The table below lists the calculated transverse speed of sound, estimated Vickers hardness and longitudinal speed of sound of 15 crystals of space group Cm, obtained with GFN1-xTB in tblite.

| crystal | transverse speed of sound (km/s) | estimated Vickers hardness (GPa) | longitudinal speed of sound (km/s) |
|---|---|---|---|
| Si3GeSn4 | 2.056 | 3.1 | 4.283 |
| Ga3InSbAs3 | 2.072 | 3.5 | 4.071 |
| Ge3Sn2 | 2.166 | 3.9 | 4.291 |
| AlGa3SbAs3 | 2.314 | 4.0 | 4.347 |
| Ga4SbAs2P | 2.444 | 4.4 | 4.484 |
| Ga4In2As3P3 | 2.539 | 4.7 | 4.739 |
| Si5Ge8Sn3 | 2.671 | 4.9 | 5.057 |
| Al6Ga2As7P | 2.715 | 4.5 | 5.099 |
| Al5Ga2As6P | 2.734 | 4.6 | 5.094 |
| Si7Ge4Sn3 | 2.862 | 5.1 | 5.412 |
| Al5As4P | 2.893 | 4.5 | 5.489 |
| Si3Ge2Sn | 2.974 | 5.3 | 5.536 |
| Ga5InP6 | 3.078 | 5.6 | 5.547 |
| Al5GaAs3P3 | 3.168 | 5.0 | 5.797 |
| B6PN5 | 9.024 | 41.0 | 14.267 |

The highest estimated Vickers hardness in the table belongs to B6PN5 (41.0 GPa), and the lowest to Si3GeSn4 (3.1 GPa). There is a general trend for the estimated Vickers hardness to be higher where the transverse speed of sound is higher. Still, there are departures from the trend, such as Al5As4P and Si5Ge8Sn3. Here Al5As4P has the higher transverse speed of sound, at 2.893 km/s against 2.671 km/s, while its estimated Vickers hardness is lower, at 4.5 GPa against 4.9 GPa. As with any such study, the calculations do not show which of these crystals can be made, and some of them have only ever existed on paper.